## Calculated outward shift of the neighbours and maximum shift of a host atom for point defects in crystals that contain zinc

Listed below are 14 point defects in crystals that contain zinc together with their outward shift of the neighbours and maximum shift of a host atom, each obtained from a SevenNet-0 calculation in SevenNet.

| crystal | crystal structure | defect | mean outward shift of neighbours (Å) | max. shift of a host atom (Å) |
|---|---|---|---|---|
| ZnCdO2 | Cm | Zn vacancy (site 3 of 3), cell of 35 atoms | 0.453 | 0.9 |
| ZnHgTeSe | Pmm2 | Se vacancy, +0.5% biaxial strain in the (100) plane, cell of 31 atoms | 0.004 | 0.8 |
| Mg2ZnO3 | P2/m | O vacancy (site 4 of 4), cell of 47 atoms | −0.086 | 0.5 |
| MgZnSnO4 | Imma | O vacancy (next to 1 Mg, 2 Sn and 1 Zn), cell of 27 atoms | 0.065 | 0.4 |
| ZnGeO3 | R-3 | Ge vacancy, cell of 39 atoms | 0.229 | 0.4 |
| Zn3Cd2Se4S | R3m | Cd vacancy (next to 4 Se), cell of 29 atoms | −0.271 | 0.3 |
| ZnSb2O4 | P4_2/mbc | O vacancy (next to 2 Sb and 1 Zn), cell of 27 atoms | −0.115 | 0.3 |
| ScZn3AlO6 | R3m | Al-on-Zn antisite (site 2 of 3), cell of 33 atoms | −0.184 | 0.3 |
| Mg2Zn3O5 | R3m | O vacancy (site 4 of 5), cell of 29 atoms | −0.126 | 0.2 |
| Zn4CdTe5 | R3m | Cd-on-Zn antisite (site 3 of 4), cell of 30 atoms | 0.135 | 0.1 |
| Li2ZnSeO | P4/mmm | Se-on-Zn antisite, cell of 40 atoms | 0.127 | 0.1 |
| MgZn2BeS4 | R3m | Zn vacancy (site 1 of 2), cell of 31 atoms | −0.085 | 0.1 |
| ZnNiCu2 | P4/mmm | Zn-on-Ni antisite, cell of 32 atoms | 0.040 | 0.1 |
| ZnNi2Cu | Heusler | Ni-on-Cu antisite, cell of 32 atoms | −0.020 | 0.0 |

Within this set, knowing the outward shift of the neighbours of a crystal says little about its maximum shift of a host atom. Of the crystals listed, the Zn vacancy in ZnCdO2 has the largest outward shift of the neighbours, at 0.453 Å, and the Cd vacancy in Zn3Cd2Se4S the smallest outward shift of the neighbours, at −0.271 Å.